### Density of states at the Fermi level, mean nearest-neighbour distance and maximum atomic spin moment of crystals that contain cobalt

Here the density of states at the Fermi level, mean nearest-neighbour distance and maximum atomic spin moment of 6 crystals that contain cobalt are shown. Each value was calculated in the unnamed plane-wave code, with PBEsol as the method.

```
crystal    structure  DOS at the Fermi level (states/eV per atom)  mean nearest-neighbour distance (Å)  max. spin moment of an atom (μB)
Y2TiCoO6       Fm-3m                                        0.248                               2.0309                               0.7
Fe2Co3Ni3       Pmmm                                        0.853                               2.4507                               2.7
MnCo2Ni3        C2/m                                        1.036                               2.4259                               2.9
FeCo2Ni3        C2/m                                        1.051                               2.4284                               2.6
Mn4Co4CN      P4/mmm                                        1.152                               1.9981                               2.0
Co4N           Pm-3m                                        1.482                               1.9870                               1.9
```

- For MnCo2Ni3, the maximum atomic spin moment is largest in the table, at 2.9 μB. For Y2TiCoO6, it is smallest, at 0.7 μB.
- It can be seen that maximum atomic spin moment and mean nearest-neighbour distance mostly rise together: the crystals with a larger maximum atomic spin moment usually have a larger mean nearest-neighbour distance.
- Not all crystals follow the trend, as MnCo2Ni3 and Fe2Co3Ni3 show. The maximum atomic spin moment is larger for MnCo2Ni3 (2.9 μB versus 2.7 μB), but the mean nearest-neighbour distance of MnCo2Ni3, 2.4259 Å, is smaller than that of Fe2Co3Ni3, 2.4507 Å.